## Films that contain phosphorus: band gap and electron affinity

The table below lists the band gap and electron affinity of 14 films that contain phosphorus, all calculated with PBEsol in VASP.

| crystal | crystal structure | film | band gap (eV) | electron affinity (eV) |
|---|---|---|---|---|
| GaIn2P3(100) | Imm2 | 4.0 Å | 1.7 | 3.7 |
| GaP(11-20) | wurtzite | 7.7 Å | 1.7 | 3.9 |
| ZnSiP2(11-20) | P3m1 | 3.7 Å | 1.5 | 4.2 |
| AlInP2(010) | Pmc2_1 | 20.8 Å | 1.3 | 4.0 |
| Ga2In3As3P2(11-20) | R3m | 8.3 Å | 1.1 | 4.0 |
| AlGaIn3P5(010) | Imm2 | 8.1 Å | 1.1 | 4.2 |
| AlGaAsP(11-20) | P3m1 | 5.9 Å | 0.9 | 4.6 |
| In5SbP4(100) | I-4m2 | 8.5 Å | 0.7 | 4.0 |
| ZnGeP2(110) | I-42d | 7.7 Å | 0.6 | 4.7 |
| AlIn2Sb2P(010) | Imm2 | 8.8 Å | 0.4 | 4.2 |
| Al2InP3(100) | I-4m2 | 5.9 Å | 0.4 | 5.1 |
| BeGeAsP(11-20) | R3m | 7.5 Å | 0.3 | 4.8 |
| In2BAsP2(100) | I-4m2 | 3.8 Å | 0.3 | 4.1 |
| AlGa4As3P2(11-20) | R3m | 5.9 Å | 0.2 | 5.0 |

- If we sort by electron affinity, Al2InP3(100) comes out on top with 5.1 eV and GaIn2P3(100) ends up last with 3.7 eV.
- In most rows, the electron affinity is smaller when the band gap is larger. This is a tendency rather than a strict rule.
- An exception appears with ZnSiP2(11-20) and In5SbP4(100). Although ZnSiP2(11-20) has the larger band gap (1.5 eV against 0.7 eV), its electron affinity of 4.2 eV is larger than the 4.0 eV of In5SbP4(100).
- Here is one more exception to the tendency. Compare AlGaAsP(11-20) (band gap: 0.9 eV, electron affinity: 4.6 eV) with In2BAsP2(100) (band gap: 0.3 eV, electron affinity: 4.1 eV). Of the two, AlGaAsP(11-20) has the larger band gap, but its electron affinity is larger.